Electron affinity, ionisation energy and minimum direct gap of films that contain cadmium

The table below lists the electron affinity, ionisation energy and minimum direct gap of 7 films that contain cadmium, calculated with HSE06 in VASP 6.6.1. The structures used here come from an earlier relaxation with PBEsol.

| crystal | crystal structure | film | electron affinity (eV) | ionisation energy (eV) | minimum direct gap (eV) |
|---|---|---|---|---|---|
| CdS(110) | zinc blende | 12.4 Å | 4.1 | 6.616 | 2.566 |
| Cd2SeS(11-20) | P3m1 | 8.4 Å | 3.9 | 6.579 | 2.716 |
| MgZn3CdSe5(11-20) | R3m | 8.2 Å | 3.5 | 6.473 | 2.982 |
| Cd2AsBr(11-20) | P3m1 | 6.7 Å | 3.8 | 5.645 | 1.849 |
| HgCdTe2(11-20) | R3m | 9.2 Å | 3.9 | 5.516 | 1.646 |
| CdPbS2(100) | Pmn2_1 | 5.8 Å | 4.0 | 5.375 | 1.445 |
| CaCd2As2(11-20) | P-3m1 | 4.4 Å | 3.3 | 5.006 | 1.701 |

Looking at the minimum direct gap, CdPbS2(100) is at the low end of the table with 1.445 eV and MgZn3CdSe5(11-20) at the high end with 2.982 eV. A higher ionisation energy tends to come with a larger minimum direct gap in this table. CdS(110) and MgZn3CdSe5(11-20) go against this: CdS(110) has an ionisation energy of 6.616 eV and MgZn3CdSe5(11-20) one of 6.473 eV, but the minimum direct gap is 2.566 eV for CdS(110) and 2.982 eV for MgZn3CdSe5(11-20), so that of CdS(110) is smaller.